**Calculated lattice parameter b, Young's modulus, volume per atom and bulk modulus of crystals of space group C2/m that contain tellurium**

For 16 crystals of space group C2/m that contain tellurium, the table gives the lattice parameter b, Young's modulus, volume per atom and bulk modulus, as calculated with MACE-MPA-0+D3(BJ) in MACE 0.3.16.

| crystal | b (Å) | Young's modulus (GPa) | volume per atom (Å³) | bulk modulus (GPa) |
|---|---|---|---|---|
| K2LaLuTe4 | 4.51 | 41.1 | 35.311 | 27 |
| K2LaScTe4 | 4.44 | 43.4 | 34.433 | 28 |
| K2LaAlTe4 | 4.31 | 42.3 | 33.445 | 31 |
| Bi4Sb2Te9 | 4.34 | 47.0 | 33.170 | 39 |
| Bi4AsTe4Cl | 4.30 | 39.6 | 31.663 | 37 |
| Bi2Sb2Te5S | 4.25 | 45.0 | 31.596 | 34 |
| Bi4Te4SeS | 4.25 | 47.9 | 31.503 | 36 |
| BiSbTe2Se | 4.23 | 45.5 | 31.116 | 34 |
| BiSbTe2S | 4.19 | 46.4 | 30.142 | 33 |
| Bi2Sb2Te3Se3 | 4.21 | 41.6 | 30.139 | 33 |
| Bi2Sb2Te3S3 | 4.11 | 37.5 | 29.512 | 30 |
| BiSbTeSe2 | 4.17 | 41.4 | 29.123 | 35 |
| Sb4Te3S3 | 4.10 | 31.0 | 28.638 | 28 |
| As2Te3 | 4.01 | 39.0 | 28.234 | 26 |
| W2TeSe3 | 3.33 | 84.7 | 21.826 | 64 |
| WMoTeSe3 | 3.31 | 88.7 | 21.599 | 63 |

K2LaLuTe4 has the largest volume per atom in the table, 35.311 Å³, and WMoTeSe3 the smallest, 21.599 Å³. Lattice parameter b and volume per atom mostly rise together: a larger lattice parameter b usually means a larger volume per atom.

Counterexample: Bi4Sb2Te9 and K2LaAlTe4. Lattice parameter b: 4.34 Å and 4.31 Å. Volume per atom: 33.170 Å³ and 33.445 Å³. So Bi4Sb2Te9 has the larger lattice parameter b and yet the smaller volume per atom. The 3 crystals that contain potassium have a mean volume per atom of 34.396 Å³, the others one of 29.097 Å³.